### Distance to the site's neighbours and change in volume per atom across point defects in crystals that contain selenium

We calculate the distance to the site's neighbours and change in volume per atom of 12 point defects in crystals that contain selenium with PBEsol, using GPAW, and collect the results in the table below.

```
crystal,crystal structure,defect,mean distance to neighbours (Å),change in volume (%)
TlMo3Se3,P6_3/m,"In-doped, cell of 28 atoms",3.4526,-0.68
K3BaSe2Cl,P4/mmm,"Te-doped, cell of 28 atoms",3.3012,2.16
SrLi4Se2I2,P4/mmm,"Te-doped, cell of 36 atoms",3.2864,-0.20
SnPb3Se4,Pm-3m,6.25% Cl,3.1071,0.23
MnSe,R-3m,"I-doped, cell of 28 atoms",2.9436,0.99
CdHgTeSe,P3m1,25% Cl,2.8983,2.59
Li2HfPbSe4,Pmm2,"Bi-doped, cell of 32 atoms",2.7922,-0.97
Se,C2,"8.33% Bi, +2% biaxial strain in the (11-20) plane",2.7688,-0.07
Ga3AgAs2Se2,P-4m2,"Hg-doped, cell of 32 atoms",2.6680,1.64
NaCrSe2,R-3m,14.3% Pt,2.5439,0.84
Zn2Cd2SeS3,P3m1,8.33% P,2.4198,-0.08
Ge2Se3S,C2,"Ga-doped, cell of 36 atoms",2.3638,-1.97
```

Knowing the distance to the site's neighbours of a crystal here says little about its change in volume per atom. The change in volume per atom separates Te-doped K3BaSe2Cl (2.16 %) clearly from Te-doped SrLi4Se2I2 (-0.20 %), even though their values of distance to the site's neighbours are nearly equal at 3.3012 Å and 3.2864 Å.